Computed bulk modulus, maximum zone-centre phonon frequency without LO shift and density of crystals of space group Pmc2_1 that contain silicon

Let's look at 12 crystals of space group Pmc2_1 that contain silicon. We use UPET with PET-OMAD-S to calculate their bulk modulus, maximum zone-centre phonon frequency without LO shift and density, and the table sums them up.

| crystal | bulk modulus (GPa) | max. phonon at Γ, no LO shift (cm⁻¹) | density (g/cm³) |
|---|---|---|---|
| TaPt2Si | 201.28 | 344.38 | 16.22 |
| WSiGe | 194.99 | 434.90 | 10.65 |
| Hf2SiC | 190.54 | 460.45 | 11.88 |
| VPt2Si3 | 185.31 | 419.93 | 10.32 |
| NbPt2Si3 | 181.89 | 418.81 | 10.43 |
| Nb2SiC | 163.86 | 580.13 | 6.82 |
| ZrNbSi2 | 154.54 | 419.12 | 6.18 |
| ZrVSi2 | 151.97 | 464.78 | 5.42 |
| Pd2SiGe | 146.59 | 344.29 | 8.58 |
| ScNbSi2 | 137.63 | 423.45 | 5.04 |
| SiGeSn2N4 | 124.53 | 894.44 | 6.20 |
| SrTiSi2 | 60.69 | 415.51 | 3.69 |

Density and bulk modulus tend to move together here: a higher density usually comes with a higher bulk modulus. Pd2SiGe breaks this: its density is 8.58 g/cm³ against 6.18 g/cm³ for ZrNbSi2, so it has the higher density, yet its bulk modulus of 146.59 GPa is lower than the 154.54 GPa of ZrNbSi2. TaPt2Si has the highest density in the table, 16.22 g/cm³, and SrTiSi2 has the lowest, 3.69 g/cm³.